Using CP2K, we computed the band gap and effective hole mass of 6 crystals of space group Cmcm that contain oxygen at the PBE level. The results are listed in the table. Structural relaxation had been carried out separately with PBEsol before the properties were computed. The mean atomic mass is included for reference and is fixed by the formula, independent of the calculations.

<table>
<tr><th>crystal</th><th>mean atomic mass (u)</th><th>band gap (eV)</th><th>hole mass (mₑ)</th></tr>
<tr><td>Y3NbO7</td><td>42.87</td><td>2.863</td><td>2.051</td></tr>
<tr><td>La3NbO7</td><td>56.51</td><td>2.858</td><td>1.997</td></tr>
<tr><td>Li2SO4</td><td>15.71</td><td>6.259</td><td>2.290</td></tr>
<tr><td>LaY2NbO7</td><td>47.42</td><td>3.012</td><td>1.939</td></tr>
<tr><td>Li2SeO4</td><td>22.41</td><td>3.541</td><td>2.353</td></tr>
<tr><td>RbKHgO2</td><td>71.43</td><td>2.221</td><td>2.603</td></tr>
</table>

With an effective hole mass of 2.603 mₑ, RbKHgO2 stands at the upper end of the range, while LaY2NbO7, at 1.939 mₑ, marks the lower end. Across the crystals listed, the band gap gives no reliable indication of the effective hole mass. For the 3 crystals that contain niobium, we obtain a mean effective hole mass of 1.996 mₑ, while the rest average 2.415 mₑ.